**Mean nearest-neighbour distance, density and net spin moment per atom for crystals of space group Cmcm**

This table holds mean nearest-neighbour distance, density and net spin moment per atom of 8 crystals of space group Cmcm, all worked out by calculation in VASP with PBE.

\begin{tabular}{lrrr}
\hline
crystal & mean nearest-neighbour distance (Å) & density (g/cm³) & net moment per atom (μB) \\
\hline
VFeO4 & 1.77 & 3.8 & 0.826 \\
FeAsO4 & 1.76 & 4.4 & 0.814 \\
CoPbSO & 2.24 & 7.3 & 0.750 \\
MnNi2Ge2 & 2.40 & 7.4 & 0.746 \\
FeSO4 & 1.58 & 3.5 & 0.667 \\
CaNi2O4 & 1.97 & 5.2 & 0.261 \\
CrBiO4 & 1.92 & 6.8 & 0.167 \\
CuSeO4 & 1.73 & 4.5 & 0.167 \\
\hline
\end{tabular}

The 3 crystals that contain iron have a mean net spin moment per atom of 0.769 μB. The others average 0.418 μB. There is no clear relation between the density and the net spin moment per atom in this table. Measured volumes are usually slightly smaller than those from PBE, so the calculated densities are a little low.